On the ionisation energy and minimum direct gap of single layers

For 14 single layers, the ionisation energy and minimum direct gap were calculated in GPAW 26.7.0 with PBEsol+D3(BJ), and the table collects the results. The geometries used here came from an earlier relaxation with PBE+D3(BJ).

| crystal | ionisation energy (eV) | minimum direct gap (eV) |
|---|---|---|
| Li4I2O | 6.0 | 4.636 |
| CaHBr | 7.0 | 4.130 |
| MgZnBr4 | 7.1 | 3.553 |
| SnO | 5.3 | 3.117 |
| LiIO4 | 8.4 | 3.116 |
| LiBiCl4 | 7.4 | 3.075 |
| ZnPS3 | 6.0 | 2.455 |
| MgHgI4 | 6.2 | 2.012 |
| GeAsSe | 5.4 | 1.948 |
| BiSbSe3 | 5.5 | 1.062 |
| Sb2Te2O | 4.5 | 1.032 |
| CaBiS2F | 5.0 | 0.668 |
| GaCuBr4 | 4.8 | 0.337 |
| As | 4.1 | 0.257 |

Crystals with a larger minimum direct gap mostly had a higher ionisation energy as well. Li4I2O and LiBiCl4 went against this. Li4I2O had the larger minimum direct gap, 4.636 eV against 3.075 eV, but its ionisation energy, 6.0 eV, was lower than the 7.4 eV of LiBiCl4. For the crystals that contain lithium, 3 in all, the mean minimum direct gap came to 3.609 eV. The others averaged 1.870 eV.